This brief records the elastic constant C13, elastic constant C11 and minimum optical phonon frequency calculated for 9 crystals of four elements. All values came from PET-OMat-S calculations run in UPET.

\begin{tabular}{lrrrr}
\hline
crystal & structure & C13 (GPa) & C11 (GPa) & min. optical phonon at Γ (cm⁻¹) \\
\hline
Ba2MgHgO4 & P4/mmm & 27.0 & 105.13 & -25 \\
ZrHf2MoN4 & P4mm & 114.4 & 394.95 & 48 \\
Ti2VCN2 & I4mm & 145.1 & 490.79 & 192 \\
Pt2Ir2SiGe & P3m1 & 161.4 & 305.58 & 85 \\
Ti8Al2C3N3 & P3m1 & 92.7 & 357.18 & 62 \\
ZrCr3CN3 & P3m1 & 181.3 & 376.39 & 126 \\
Al5CuWMo & P4/mmm & 71.5 & 255.66 & 92 \\
Mg4CdTeS4 & R3m & 35.0 & 68.69 & 30 \\
KYCr2O6 & P4/mmm & 108.6 & 182.58 & -96 \\
\hline
\end{tabular}

The elastic constant C11 mostly rose with the minimum optical phonon frequency across the table. Al5CuWMo and ZrHf2MoN4 went against this tendency. Al5CuWMo had the higher minimum optical phonon frequency (92 cm⁻¹ against 48 cm⁻¹), yet its elastic constant C11 (255.66 GPa) was lower than that of ZrHf2MoN4 (394.95 GPa).

Imaginary phonon frequencies were reported with a minus sign in the table. Their presence meant the structure could not be stable in this form.